The table covers 14 crystals that contain cobalt. Its columns give the densities of states near the Fermi level, as calculated with PBE in CP2K. The calculations used structures relaxed beforehand with PBEsol. Unlike the other values, the mean atomic mass follows directly from the formula.

| crystal | structure | mean atomic mass (u) | DOS within 0.2 eV of the Fermi level (states/eV per atom) |
|---|---|---|---|
| Hf2CoPt3Si4 | C222 | 111 | 0.5 |
| CoTe2 | Pnnm | 105 | 0.9 |
| Co3Ru2W | P3m1 | 94 | 1.1 |
| Co3Pd3Si2Ge | P-6 | 69 | 0.8 |
| Fe2CoRu | P4/mmm | 68 | 1.2 |
| MnCo2Ni4Ru | P-4m2 | 64 | 1.1 |
| FeCo | Cmmm | 57 | 0.8 |
| Co3NiSiGe | P3m1 | 56 | 0.7 |
| TiNbAl2Co4 | Pmm2 | 54 | 0.9 |
| MnCo2Si | Heusler | 50 | 0.3 |
| CoPdB2 | Pmn2_1 | 47 | 0.5 |
| CoNi3Si4 | Pm | 43 | 0.3 |
| CaMnCoP2 | I-4m2 | 43 | 0.4 |
| Co2NiSi6 | Immm | 38 | 0.2 |

Of the crystals in the table, Fe2CoRu has the highest density of states near the Fermi level, at 1.2 states/eV per atom. Co2NiSi6 has the lowest, at 0.2 states/eV per atom. Most crystals with a higher mean atomic mass also show a higher density of states near the Fermi level. Hf2CoPt3Si4 goes against this tendency when set beside MnCo2Ni4Ru. Its mean atomic mass is higher (111 u against 64 u). Its density of states near the Fermi level is lower (0.5 states/eV per atom against 1.1 states/eV per atom). The mean density of states near the Fermi level is 1.1 states/eV per atom for the 3 crystals that contain ruthenium. It is 0.6 states/eV per atom for the rest.